The table below gives the volume per atom and density of 8 crystals with the rock-salt structure, as calculated with PBE+TS in VASP 6.6.1. The column of mean atomic mass is derived from the chemical formulae rather than from the calculations.

| crystal | volume per atom (Å³) | mean atomic mass (u) | density (g/cm³) |
|---|---|---|---|
| SnTe | 31.8 | 123.16 | 6.4 |
| InTe | 30.0 | 121.21 | 6.7 |
| YSb | 29.1 | 105.33 | 6.0 |
| HfC | 12.0 | 95.25 | 13.1 |
| BaS | 33.8 | 84.70 | 4.2 |
| CdO | 13.3 | 64.20 | 8.0 |
| ZrN | 11.8 | 52.62 | 7.4 |
| FeO | 9.7 | 35.92 | 6.1 |

The volume per atom ranges from 9.7 Å³ for FeO to 33.8 Å³ for BaS. Taken as a whole, the table shows a larger volume per atom for crystals whose mean atomic mass is higher. An exception is found in InTe and BaS. The mean atomic mass of InTe is higher (121.21 u against 84.70 u), but its volume per atom, at 30.0 Å³, is smaller than that of BaS, at 33.8 Å³.